Calculations with PBEsol in VASP 6.6.1 provided the formation energy and minimum direct gap of 9 crystals of space group Pnma that contain oxygen, which are presented in the following table. It should be added that the mean atomic mass follows from the formula alone and is not an outcome of the calculations.

```
crystal  formation energy (eV/atom)  minimum direct gap (eV)  mean atomic mass (u)
SrHfO3                        -3.51                      4.2                 62.82
In2O3                         -1.47                      0.4                 55.53
ZnSnO3                        -1.59                      1.2                 46.42
ZnGeO3                        -1.60                      1.9                 37.20
SrGaBO4                       -2.55                      3.8                 33.16
CaCo2O4                       -1.73                      0.4                 31.71
ZnSiO3                        -2.18                      3.7                 28.29
Ca2SiO4                       -3.17                      4.4                 24.61
Mg2SiO4                       -2.93                      4.7                 20.10
```

Along the series ZnSiO3 3.7 eV, ZnGeO3 1.9 eV, ZnSnO3 1.2 eV, in which one element moves down a group of the periodic table, the minimum direct gap falls at each step. An inverse relation between formation energy and minimum direct gap is apparent. Crystals whose formation energy is higher generally have a smaller minimum direct gap, though not in every case. An exception is Mg2SiO4. Its formation energy (-2.93 eV/atom) is higher than that of SrHfO3 (-3.51 eV/atom), yet its minimum direct gap, 4.7 eV, is larger than the 4.2 eV of SrHfO3.